Calculated elastic constant C33, volume per atom and formation energy are given for 18 crystals of three elements, using SevenNet-l3i5 as implemented in SevenNet 0.13.0.

| crystal | structure | C33 (GPa) | volume per atom (Å³) | formation energy (eV/atom) |
|---|---|---|---|---|
| Mg3Te2Se | P6_3mc | 57 | 31.824 | -0.9876 |
| Si6SnPb | P-42m | 79 | 25.082 | 0.2593 |
| BaNiSe2 | R-3m | 72 | 24.591 | -0.7923 |
| BaTiS3 | P3m1 | 41 | 23.902 | -1.3177 |
| InRuSn4 | I4/mcm | 76 | 23.781 | -0.0534 |
| Zn5TeS4 | I-4m2 | 88 | 21.988 | -0.7151 |
| InAgAu2 | P-6m2 | 164 | 19.514 | -0.0438 |
| In2CO | P3m1 | 93 | 16.820 | -0.1861 |
| Pd8SiGe3 | P-6m2 | 169 | 15.184 | -0.4874 |
| MoSiGe | I4mm | 418 | 14.616 | -0.3006 |
| HfSi2C3 | P3m1 | 269 | 12.888 | 0.1835 |
| ZrNbC2 | P4/nmm | 552 | 12.332 | -0.6966 |
| Na4LiF5 | R-3m | 87 | 12.045 | -2.7795 |
| Ta5WN6 | P-31m | 776 | 10.813 | -0.8208 |
| HfVN2 | P-6m2 | 582 | 10.292 | -1.3139 |
| SiCO4 | I4_1md | 212 | 9.768 | -1.8199 |
| Ti4CrN5 | I4/m | 448 | 9.477 | -1.4821 |
| MgFeB4 | P6/mmm | 382 | 8.138 | -0.2111 |

A larger volume per atom mostly goes with a lower elastic constant C33, though not in every case. For Pd8SiGe3 and Na4LiF5, the trend is reversed: 15.184 Å³ against 12.045 Å³ in volume per atom, but 169 GPa against 87 GPa in elastic constant C33, so the elastic constant C33 of Pd8SiGe3 is higher.